**Effective hole mass, volume per atom, density and minimum direct gap of crystals that contain oxygen**

The table lists 13 crystals that contain oxygen with their effective hole mass, volume per atom, density and minimum direct gap. All values were calculated with PBE in CP2K. The volumes here come from PBE, which usually makes them slightly too large. The densities are therefore slightly too low.

| crystal | structure | hole mass (mₑ) | volume per atom (Å³) | density (g/cm³) | minimum direct gap (eV) |
|---|---|---|---|---|---|
| KClO3 | R3m | 3.54 | 18.1 | 2.24 | 5.146 |
| SiGeSn2O8 | C2 | 3.80 | 17.1 | 3.76 | 2.538 |
| Cs2TaNbO6 | P4/mmm | 2.61 | 14.2 | 7.42 | 1.355 |
| LiTa2AgO6 | Cmmm | 0.97 | 11.9 | 7.98 | 1.792 |
| TiO2 | I4_1/amd | 1.47 | 11.7 | 3.78 | 2.399 |
| ZrTiSn2O8 | I-4 | 2.69 | 11.6 | 6.03 | 2.201 |
| NbGaO4 | Cmmm | 1.83 | 11.4 | 5.51 | 1.494 |
| ScGaSi2O7 | C2 | 2.18 | 11.2 | 3.81 | 3.938 |
| TiZnO3 | R-3 | 1.46 | 10.7 | 5.01 | 3.087 |
| LaScAl2O6 | R32 | 1.00 | 10.5 | 5.26 | 3.822 |
| Zr2SiGeO8 | I-4 | 1.56 | 10.5 | 5.42 | 4.056 |
| SiGeO4 | I-4m2 | 2.63 | 9.9 | 4.58 | 3.456 |
| Li2O | antifluorite | 1.34 | 8.3 | 1.99 | 5.146 |

As a rule, the minimum direct gap is smaller where the density is higher. The rule does not always hold. SiGeSn2O8 and Zr2SiGeO8 are a counterexample. With 5.42 g/cm³ against 3.76 g/cm³, Zr2SiGeO8 has the higher density. But its minimum direct gap is larger: 4.056 eV, against 2.538 eV for SiGeSn2O8.